# Calculation of effective electron mass and volume per atom for crystals of space group P-6m2

For 10 crystals of space group P-6m2, the effective electron mass and volume per atom were calculated with GPAW 26.7.0 at the MS2 level. The results are given in the table.

| crystal | electron mass (mₑ) | volume per atom (Å³) |
|---|---|---|
| LuBe2N2Cl | 0.95 | 11.2 |
| LaBe2N2Cl | 0.82 | 12.7 |
| Be2GaN2Cl | 0.69 | 10.0 |
| NaSrCO3F | 0.67 | 15.4 |
| KSrCO3F | 0.61 | 16.1 |
| RbSrCO3F | 0.57 | 16.6 |
| Li3BrCl2 | 0.50 | 18.1 |
| Ba2TlPCl2 | 0.45 | 34.7 |
| Ag3BrCl2 | 0.26 | 22.4 |
| BaLiBi | 0.09 | 33.2 |

The extremes of the volume per atom are given by Ba2TlPCl2 with 34.7 Å³ at the upper end and by Be2GaN2Cl with 10.0 Å³ at the lower end. Where the volume per atom is larger, the effective electron mass is mostly smaller.

LuBe2N2Cl goes against this: its volume per atom is larger than that of Be2GaN2Cl (11.2 Å³ against 10.0 Å³), yet its effective electron mass is larger (0.95 mₑ against 0.69 mₑ). Descending one group in the series NaSrCO3F 15.4 Å³, KSrCO3F 16.1 Å³, RbSrCO3F 16.6 Å³, with all other elements unchanged, leads to a higher volume per atom at each step. When the crystals are divided according to whether they contain beryllium, mean volumes per atom of 11.3 Å³ (for the 3 that do) and 22.4 Å³ (for the others) are found.